## Band gap and effective electron mass of crystals that contain cadmium

The band gap and effective electron mass given here for 7 crystals that contain cadmium are calculated values (PBEsol+SOC, GPAW). The structures used in these calculations had previously been relaxed with PBEsol. Unlike the other columns, the mean atomic mass was derived from the formula.

| crystal | mean atomic mass (u) | band gap (eV) | electron mass (mₑ) |
|---|---|---|---|
| CdF2 (fluorite) | 50 | 2.881 | 0.361 |
| BeCd3Se2S2 (Cmm2) | 71 | 1.218 | 0.138 |
| Mg2ZnCdTe4 (P-4m2) | 92 | 1.145 | 0.114 |
| MgCd3Se2S2 (Cmm2) | 73 | 1.092 | 0.124 |
| CaZn2CdO4 (Amm2) | 43 | 0.783 | 0.201 |
| ZnCd3Se2S2 (Cmm2) | 78 | 0.748 | 0.087 |
| Cd2SeS (P3m1) | 84 | 0.542 | 0.078 |

The mean atomic mass tends to decrease as the effective electron mass increases: crystals whose effective electron mass is larger mostly have a lower mean atomic mass. Compared with CaZn2CdO4, CdF2 has a larger effective electron mass (0.361 mₑ against 0.201 mₑ) and nevertheless a higher mean atomic mass (50 u against 43 u). The effective electron mass ranges from 0.078 mₑ for Cd2SeS to 0.361 mₑ for CdF2.

It cannot be concluded from these calculations that all of the crystals can be made. Some have not been realized outside computation.